### Results for point defects in crystals that contain silicon: gap between filled and empty levels and defect formation energy

For 8 point defects in crystals that contain silicon, the gap between filled and empty levels and defect formation energy were calculated with PBEsol using VASP 6.6.1, and the results are given below.

```
crystal,crystal structure,defect,gap between filled and empty levels (eV),defect formation energy (eV)
Cd2MoSiO7,Cm,"O vacancy (site 4 of 5), cell of 32 atoms",0.76,5.4
SiC,P6_3mc,"C-on-Si antisite (site 2 of 2), cell of 32 atoms",1.37,4.4
Li2TiSiO5,P4/nmm,"Si vacancy, cell of 35 atoms",1.01,15.0
MgSiN2,P3m1,"Si-on-Mg antisite, cell of 36 atoms",0.00,1.5
V2SiS2N2,P-6m2,"S vacancy, cell of 27 atoms",0.00,2.5
Si3Ge,Pmm2,"Si interstitial, +1% biaxial strain in the (100) plane, cell of 33 atoms",0.00,3.3
Si2CSO,Cc,"O vacancy, cell of 29 atoms",1.88,5.0
Si15C,Amm2,"Si vacancy (site 8 of 11), cell of 31 atoms",0.00,3.0
```

As a tendency, the defect formation energy was higher for crystals with a larger gap between filled and empty levels. One exception was the C-on-Si antisite in SiC: its gap between filled and empty levels was larger than that of the O vacancy in Cd2MoSiO7 (1.37 eV against 0.76 eV), yet its defect formation energy was lower (4.4 eV against 5.4 eV). The 3 crystals that contain oxygen had a mean gap between filled and empty levels of 1.22 eV, the others one of 0.27 eV. The pure elements served as the reservoir for exchanged atoms, and the defects were neutral.